**A look at maximum zone-centre phonon frequency without LO shift and Young's modulus in crystals that contain silicon**

Here are 16 crystals that contain silicon with their maximum zone-centre phonon frequency without LO shift and Young's modulus. Every value comes from an r2SCAN calculation run in the unnamed plane-wave code.

\begin{tabular}{lrrr}
\hline
crystal & structure & max. phonon at Γ, no LO shift (cm⁻¹) & Young's modulus (GPa) \\
\hline
ZrTiSi2 & Pmn2\_1 & 431 & 249.1 \\
Si3GeO8 & C2/m & 931 & 496.5 \\
Si5Ge & P3m1 & 506 & 162.2 \\
NiSi2 & fluorite & 334 & 159.8 \\
TaSi2 & P6\_222 & 410 & 371.8 \\
ScGaSiGeO7 & P1 & 1075 & 169.9 \\
ZrTaSi2 & R-3m & 373 & 165.7 \\
Mo2SiP & P-6m2 & 445 & 323.4 \\
VRuSi & half-Heusler & 283 & 94.0 \\
SiGe & P-6m2 & 471 & 150.8 \\
SiSnC2 & P3m1 & 806 & 302.0 \\
Si4GeSn & P3m1 & 474 & 134.4 \\
Co3IrSi4 & R3 & 435 & 285.1 \\
NbNiSi & half-Heusler & 302 & 207.4 \\
SiO2 & C222\_1 & 1259 & 57.1 \\
Si3Ge & R3m & 500 & 160.0 \\
\hline
\end{tabular}

Si3GeO8 has the highest Young's modulus in the table, at 496.5 GPa, and SiO2 the lowest, at 57.1 GPa. In this set, the maximum zone-centre phonon frequency without LO shift does not follow the Young's modulus in any obvious way.